# Calculated band gap, mean nearest-neighbour distance and surface energy of films that contain iodine

For 6 films that contain iodine, we calculated band gap, mean nearest-neighbour distance and surface energy with PBE, using VASP 6.6.1. The results are given in the following table.

| crystal | crystal structure | film | band gap (eV) | mean nearest-neighbour distance (Å) | surface energy (J/m²) |
|---|---|---|---|---|---|
| Cs2SnI6(111) | Fm-3m | 7.0 Å | 0.7 | 3.16 | 0.039 |
| TlI(001) | rock salt | 7.1 Å | 2.8 | 3.33 | 0.050 |
| CsI(110) | CsCl type | 6.6 Å | 3.4 | 3.93 | 0.100 |
| ScCu2IN2(100) | I-4m2 | 8.1 Å | 0.0 | 2.14 | 0.525 |
| Zn2As3I(001) | C2/c | 15.4 Å | 0.0 | 2.52 | 0.651 |
| Ca4AsPI2(010) | C2/m | 6.5 Å | 0.7 | 2.91 | 0.699 |

When the crystals are compared pairwise, the one with the larger band gap mostly has the larger mean nearest-neighbour distance too. At the upper end of the mean nearest-neighbour distance column stands CsI(110) with 3.93 Å. At the lower end stands ScCu2IN2(100) with 2.14 Å.